### Crystals that contain phosphorus: transverse speed of sound, band gap, shear modulus and bulk modulus

I run PBEsol calculations in VASP for 8 crystals that contain phosphorus, and the table shows the resulting transverse speed of sound, band gap, shear modulus and bulk modulus.

\begin{tabular}{lrrrrr}
\hline
crystal & structure & transverse speed of sound (km/s) & band gap (eV) & shear modulus (GPa) & bulk modulus (GPa) \\
\hline
Al8Sb4As3P & I-4m2 & 2.95 & 0.59 & 33.76 & 63.0 \\
Ca4P2O & I4/mmm & 4.18 & 1.14 & 46.68 & 66.4 \\
RbMg4As2P & P4/mmm & 2.39 & 1.16 & 17.25 & 29.2 \\
Li2Zn2SbP & P-4m2 & 2.91 & 0.24 & 38.69 & 56.4 \\
In4SbAs2P & P-42m & 2.14 & 0.00 & 24.82 & 53.8 \\
Y4P2Se3 & P-6m2 & 2.00 & 0.00 & 18.56 & 61.9 \\
GaIn3Sb3P & Pm & 2.01 & 0.00 & 22.18 & 48.3 \\
Al4PN3 & Pm-3m & 6.61 & 0.66 & 157.77 & 190.5 \\
\hline
\end{tabular}

Of the crystals in the table, 4 contain antimony. Their mean band gap is 0.21 eV, against 0.74 eV for the others. As a rule, though not a strict one, a crystal with a higher transverse speed of sound also has a larger band gap. Against this tendency, Al8Sb4As3P has a higher transverse speed of sound than RbMg4As2P (2.95 km/s against 2.39 km/s) and yet a smaller band gap (0.59 eV against 1.16 eV).